For 10 crystals that contain strontium, the band gap and effective hole mass were calculated with LDA in VASP 6.6.1. The results follow. All structures had been relaxed with PBE before these calculations. Calculations with LDA typically give band gaps smaller than those measured.

```
crystal              band gap (eV)  hole mass (mₑ)
CsSrCl3 (P1)                  4.57            2.08
SrHfO3 (P4/mbm)               3.49            1.23
BaSrHf2O6 (Cmmm)              3.42            1.23
BaSrTiSnO6 (Pmmm)             2.37            1.09
Sr2ZrPbO6 (C2/m)              1.95            2.22
SrAg4PbO4 (C2)                1.74            1.39
Sr3HfTi2O9 (P4/mmm)           1.63            1.43
K2SrSnCl6 (P4/mmm)            1.58            0.21
Sr3Ti2PbO9 (P4/mmm)           0.85            0.58
SrPbO3 (Cmcm)                 0.67            1.83
```

Sorting by band gap gives no consistent order in effective hole mass. The largest effective hole mass in the table belongs to Sr2ZrPbO6 (2.22 mₑ), the smallest to K2SrSnCl6 (0.21 mₑ).